### Table of electron affinity, minimum direct gap and ionisation energy for films that contain aluminium

Listed below are 13 films that contain aluminium with their electron affinity, minimum direct gap and ionisation energy, all calculated in GPAW 26.7.0 with PBE. Before these calculations, the structures had been relaxed with r2SCAN.

```
crystal           crystal structure                   film  electron affinity (eV)  minimum direct gap (eV)  ionisation energy (eV)
AlAgO2(010)                  Pna2_1                  6.9 Å                    4.86                    1.142                   5.804
Al2GaSb2As(010)                Imm2                  6.4 Å                    4.77                    0.479                   4.952
AlGaInAs3(11-20)               P3m1                  6.2 Å                    4.58                    0.663                   5.045
Al2SbP(110)                       –  9 Å, P at the surface                    4.30                    0.773                   5.068
InAlN2(100)                  Pna2_1                  8.6 Å                    4.23                    1.175                   5.243
AlGaBAs3(11-20)                P3m1                  5.8 Å                    4.09                    0.341                   4.430
AlGa2N3(100)                   Imm2                  4.7 Å                    3.97                    1.516                   5.352
AlGa2SbAs2(100)               I-4m2                  8.2 Å                    3.97                    0.868                   4.758
GaAlSb2(010)                 Pmc2_1                 15.0 Å                    3.76                    0.781                   4.457
AlInSbP(11-20)                  R3m                  4.3 Å                    3.63                    1.807                   5.320
AlGaIn2P4(010)                   Cm                  4.0 Å                    3.49                    2.207                   5.522
Al2GaAs3(11-20)                P3m1                  4.0 Å                    3.48                    2.071                   5.383
AlN(110)                zinc blende                  4.7 Å                    3.45                    2.058                   5.105
```

A larger electron affinity mostly goes with a smaller minimum direct gap. Compared with AlGaBAs3(11-20), AlAgO2(010) has the larger electron affinity (4.86 eV against 4.09 eV) and still the larger minimum direct gap (1.142 eV against 0.341 eV). A further exception: InAlN2(100) has a larger electron affinity than GaAlSb2(010) (4.23 eV against 3.76 eV), while the minimum direct gap of InAlN2(100) (1.175 eV) is larger than that of GaAlSb2(010) (0.781 eV). The electron affinity ranges from 3.45 eV for AlN(110) to 4.86 eV for AlAgO2(010).